For 7 crystals of space group I4_122, the volume per atom and density given here come from PBE calculations run in the unnamed plane-wave code. The mean atomic mass needs no calculation of the crystal and is derived from the formula alone.

```
crystal  mean atomic mass (u)  volume per atom (Å³)  density (g/cm³)
BC                       11.4                   8.6              2.2
SiO2                     20.0                  15.2              2.2
Si                       28.1                  18.0              2.6
P                        31.0                  15.1              3.4
GaP2                     43.9                  21.0              3.5
Ge                       72.6                  21.9              5.5
GaAs2                    73.2                  24.8              4.9
```

Crystals with a higher density mostly have a higher mean atomic mass as well, though not without exception. The tendency does not hold for Ge and GaAs2. With a higher density (5.5 g/cm³ against 4.9 g/cm³), Ge still has a lower mean atomic mass (72.6 u against 73.2 u). GaAs2 is less dense than Ge although its atoms are heavier. They take up more room, with a volume per atom of 24.8 Å³ against 21.9 Å³, and since density is mean atomic mass divided by volume per atom, this accounts for the difference.